A table of density and volume per atom for crystals that contain magnesium

The following table gives calculated values for the density and volume per atom of 12 crystals that contain magnesium. The calculations were carried out in MACE with MACE-MPA-0. The mean atomic mass given in the table is not a result of the calculations. It follows directly from the chemical formula.

```
crystal           density (g/cm³)  volume per atom (Å³)  mean atomic mass (u)
Mg2GeO4 (spinel)            4.186                 10.50                    26
Mg5CdO6 (P4/mmm)            4.345                 10.51                    27
MgZnSi2N4 (P2_1)            3.897                 10.75                    25
SrMgVO4 (I4mm)              4.274                 12.59                    32
MgO (P4_2/mnm)              2.635                 12.70                    20
MgZn2GeO4 (Cm)              4.673                 12.96                    36
MgZrO3 (I4/mcm)             4.189                 12.97                    33
CaMgO2 (P3m1)               2.634                 15.19                    24
Mg2SnP2 (P-4m2)             3.578                 21.28                    46
MgPb (Pmma)                 7.323                 26.25                   116
SrMg2Ag (P4/mmm)            3.805                 26.63                    61
MgHg2Te3 (I-4m2)            6.162                 36.30                   135
```

Of the crystals in the table, MgHg2Te3 has the largest volume per atom, 36.30 Å³, and Mg2GeO4 has the smallest, 10.50 Å³. Broadly speaking, the mean atomic mass increases with the volume per atom in this set, so that a larger volume per atom generally means a higher mean atomic mass. The trend does not hold for CaMgO2 and SrMgVO4. Although the volume per atom of CaMgO2 is larger (15.19 Å³ compared with 12.59 Å³), its mean atomic mass of 24 u is lower than the 32 u of SrMgVO4. Averaged over the 7 crystals that contain oxygen, the volume per atom comes to 12.49 Å³, compared with 24.24 Å³ for the others. The crystals MgPb and SrMg2Ag agree closely in volume per atom (26.25 Å³ against 26.63 Å³) but differ markedly in mean atomic mass (116 u against 61 u).